# Computed band gap and effective hole mass for crystals of 5 elements

For 10 crystals of 5 elements, the table gives band gap and effective hole mass as calculated with PBE in VASP 6.6.1. The mean atomic mass is not a result of the calculations but follows directly from the formula. With PBE, calculated band gaps usually come out smaller than measured values.

| crystal | structure | band gap (eV) | mean atomic mass (u) | hole mass (mₑ) |
|---|---|---|---|---|
| Mg3Sn2PbSe3S3 | Cm | 0.6 | 70.9 | 0.3 |
| Zn3PbTe2SeS | Cm | 0.9 | 96.2 | 0.8 |
| LaTiAlPbO6 | F-43m | 2.6 | 51.7 | 0.9 |
| YSc2Ga2InN6 | C2 | 1.7 | 43.1 | 0.4 |
| CsLaZrHfO6 | Amm2 | 3.1 | 63.8 | 1.4 |
| Zn3CdTe2SeS | Pmm2 | 0.7 | 84.3 | 0.2 |
| NaCu2AuHg2I8 | F222 | 0.5 | 126.0 | 0.5 |
| KLaTaBiO6 | P4mm | 1.7 | 66.4 | 0.9 |
| Zn4SiGe2SnN8 | P1 | 1.5 | 41.6 | 0.5 |
| Mg3Cd3Te2SeS3 | P31m | 1.0 | 70.0 | 0.5 |

- The effective hole mass and the band gap tend to rise together: a crystal whose effective hole mass is larger usually has a larger band gap.
- Against the trend, the band gap of Zn3PbTe2SeS (0.9 eV) is smaller than that of YSc2Ga2InN6 (1.7 eV), even though the effective hole mass of Zn3PbTe2SeS is larger, 0.8 mₑ against 0.4 mₑ.
- The same kind of exception occurs for NaCu2AuHg2I8 against Zn3CdTe2SeS. With 0.5 mₑ, NaCu2AuHg2I8 has the larger effective hole mass of the two (0.2 mₑ for Zn3CdTe2SeS), while its band gap of 0.5 eV is smaller than the 0.7 eV of Zn3CdTe2SeS.
- For the 3 crystals that contain lanthanum, the mean effective hole mass comes to 1.1 mₑ. The other crystals give a mean of 0.5 mₑ.
- At the top of the range, CsLaZrHfO6 reaches an effective hole mass of 1.4 mₑ. At the bottom stands Zn3CdTe2SeS with 0.2 mₑ.